# Crystals that contain oxygen and their band gap and effective electron mass

Below are 6 crystals that contain oxygen. The columns give their band gap and effective electron mass. These values come from MS2 calculations in GPAW. Before these calculations, the structures had been relaxed with r2SCAN. The mean atomic mass does not come from the calculations. The formula fixes it.

\begin{tabular}{lrrrr}
\hline
crystal & structure & band gap (eV) & electron mass (mₑ) & mean atomic mass (u) \\
\hline
HfAl2PbO6 & P4/mmm & 2.17 & 0.49 & 53.56 \\
CaHfAl2O6 & P4/mmm & 2.37 & 0.58 & 36.85 \\
AlGaCu2O4 & C2/m & 1.37 & 0.53 & 35.97 \\
SiGe2SnO8 & C2/m & 2.08 & 0.25 & 35.00 \\
NaGeNO & R3m & 0.74 & 0.34 & 31.41 \\
TiSi2GeO8 & Imm2 & 2.29 & 1.39 & 25.39 \\
\hline
\end{tabular}

Of all crystals here, TiSi2GeO8 has the largest effective electron mass. Its value is 1.39 mₑ. The smallest effective electron mass is that of SiGe2SnO8, at 0.25 mₑ. Crystals with a larger band gap mostly have a larger effective electron mass as well. This is a tendency, not a strict rule. An exception: HfAl2PbO6 has a band gap of 2.17 eV, above the 1.37 eV of AlGaCu2O4. Its effective electron mass, 0.49 mₑ, is smaller than the 0.53 mₑ of AlGaCu2O4.